Numerical experiment: density of states near the Fermi level, surface energy and work function of films that contain tellurium

In this experiment 13 films that contain tellurium were calculated with PBEsol in SIESTA 5.4.2, and their density of states near the Fermi level, surface energy and work function are set out below.

| crystal | crystal structure | film | DOS within 0.2 eV of the Fermi level (states/eV per atom) | surface energy (J/m²) | work function (eV) |
|---|---|---|---|---|---|
| MgNiTe4(001) | P2_1/c | 13.4 Å | 0.49 | 0.38 | 4.502 |
| ZnSnTeC(11-20) | R3m | 5.7 Å | 0.36 | 0.48 | 4.431 |
| Mn2TeSe(11-20) | R3m | 8.5 Å | 0.40 | 0.45 | 4.779 |
| GeSb2Te4(10-11) | R-3m | 7.3 Å | 0.68 | 0.39 | 4.848 |
| In2Te3(11-20) | R-3m | 6.4 Å | 0.35 | 0.47 | 4.776 |
| NiTe2(10-10) | CdI2 type | 16.6 Å | 0.57 | 0.72 | 4.811 |
| ZnCoTe2(10-10) | P-3m1 | 10.9 Å | 0.51 | 0.44 | 4.670 |
| PtTeSe(11-20) | P3m1 | 5.9 Å | 0.34 | 0.91 | 5.175 |
| NiTeSe(11-20) | P3m1 | 7.5 Å | 0.68 | 0.94 | 4.795 |
| Pt2TeS(010) | P2_1/m | 5.7 Å | 0.69 | 1.10 | 4.881 |
| GaIn4Te5(100) | C2/m | 12.4 Å | 0.37 | 0.44 | 4.201 |
| ZrTe(10-10) | NiAs type | 9.6 Å | 0.76 | 1.04 | 3.587 |
| PdTeSe(11-20) | P3m1 | 5.8 Å | 0.28 | 0.80 | 4.926 |

Between density of states near the Fermi level and surface energy the table reveals no consistent trend. GeSb2Te4(10-11) and Pt2TeS(010) are close in density of states near the Fermi level, at 0.68 states/eV per atom and 0.69 states/eV per atom, yet distinctly apart in surface energy, at 0.39 J/m² and 1.10 J/m². Of the crystals in the table, ZrTe(10-10) has the highest density of states near the Fermi level, at 0.76 states/eV per atom, and PdTeSe(11-20) the lowest, at 0.28 states/eV per atom.